Table: defect formation energy and gap between filled and empty levels of point defects in crystals that contain hafnium

The table below lists 15 point defects in crystals that contain hafnium with their defect formation energy and gap between filled and empty levels. All values were calculated with r2SCAN in GPAW.

| crystal | crystal structure | defect | defect formation energy (eV) | gap between filled and empty levels (eV) |
|---|---|---|---|---|
| Hf2Si3C5 | P3m1 | Hf vacancy (site 1 of 2), cell of 29 atoms | 8.184 | 0.0 |
| HfO2 | Pca2_1 | O interstitial, cell of 25 atoms | 7.670 | 4.2 |
| Ba3HfSn2O9 | P4/mmm | O vacancy (site 4 of 4), cell of 29 atoms | 4.700 | 0.1 |
| HfPdSn | half-Heusler | Sn vacancy, cell of 23 atoms | 4.278 | 0.0 |
| HfSiC2 | P3m1 | C vacancy (next to 1 Hf and 3 Si), cell of 31 atoms | 2.242 | 0.0 |
| HfGe2SnO8 | I-4 | H interstitial, cell of 25 atoms | 2.182 | 0.0 |
| HfPdSi | Pnma | Pd-on-Si antisite, cell of 24 atoms | 1.992 | 0.0 |
| Hf2Sn2SeS7 | Cm | S vacancy (site 4 of 5), cell of 23 atoms | 1.939 | 0.0 |
| Zr2HfTiO8 | I-42m | Ti-on-Zr antisite, cell of 24 atoms | 1.597 | 3.5 |
| HfPtSi | Pnma | Pt-on-Si antisite, cell of 24 atoms | 1.354 | 0.0 |
| SrHfCu10 | P6/mmm | Cu vacancy (site 2 of 3), cell of 35 atoms | 1.031 | 0.0 |
| Hf3Si3P8 | C2 | P-on-Si antisite (4-fold site), cell of 28 atoms | 0.425 | 0.0 |
| ZrHfSe4 | – | Hf-on-Zr antisite, sheet, cell of 24 atoms | 0.073 | 1.0 |
| ZrHf2Te2S4 | – | Zr-on-Hf antisite, sheet, cell of 36 atoms | -0.060 | 0.9 |
| ZrHfTi2O8 | P2 | Zr-on-Ti antisite (site 2 of 2), cell of 24 atoms | -1.315 | 3.5 |

- The highest defect formation energy in the table belongs to the Hf vacancy in Hf2Si3C5, with 8.184 eV, and the lowest to the Zr-on-Ti antisite in ZrHfTi2O8, with -1.315 eV.
- Knowing the defect formation energy of a crystal here does not tell you much about its gap between filled and empty levels.
- Among the entries, 4 crystals contain zirconium. Their defect formation energy averages 0.074 eV, and that of the other crystals 3.272 eV.

The defects are neutral, and their energies are given for atoms exchanged with the pure elements.